### Calculated surface energy and mean nearest-neighbour distance of films with (100) faces that contain oxygen

Calculations with CHGNet 0.3.0, performed in the chgnet package, provide the surface energy and mean nearest-neighbour distance of 16 films with (100) faces that contain oxygen, which are shown in the table.

| crystal | crystal structure | film | surface energy (J/m²) | mean nearest-neighbour distance (Å) |
|---|---|---|---|---|
| BiVO4(100) | P4/nbm | 5.6 Å | 0.133 | 1.835 |
| NaTaO3(100) | Cmcm | 14.4 Å | 0.284 | 1.976 |
| TiVO4(100) | I-4m2 | 5.7 Å | 0.411 | 1.863 |
| SiO2(100) | P4_12_12 | 7.6 Å | 0.419 | 1.628 |
| In2O3(100) | C2/m | 5.8 Å | 0.552 | 2.112 |
| TiO(100) | C2/m | 14.1 Å | 0.735 | 1.968 |
| GeSnO4(100) | P-42_1m | 9.2 Å | 0.746 | 1.909 |
| SrTiO3(100) | I4/mcm | 8.3 Å | 0.839 | 2.017 |
| HfSnO4(100) | Cmmm | 16.9 Å | 0.856 | 2.054 |
| Sr2TiSnO6(100) | I4/m | 8.5 Å | 0.865 | 2.056 |
| IrWO4(100) | P-42_1m | 6.9 Å | 0.880 | 1.951 |
| ScGaO3(100) | Pnma | 10.8 Å | 0.931 | 1.968 |
| SnO2(100) | P4_2/mnm | 11.9 Å | 0.938 | 2.065 |
| SnSiO4(100) | Pmn2_1 | 7.4 Å | 0.961 | 1.830 |
| ZrHfO4(100) | Cmmm | 10.2 Å | 0.981 | 2.033 |
| LiSiNO(100) | Pca2_1 | 7.9 Å | 1.210 | 1.705 |

Among the crystals in the table, LiSiNO(100) has the highest surface energy, at 1.210 J/m², and BiVO4(100) the lowest, at 0.133 J/m². The mean nearest-neighbour distance does not follow the surface energy in any evident way here.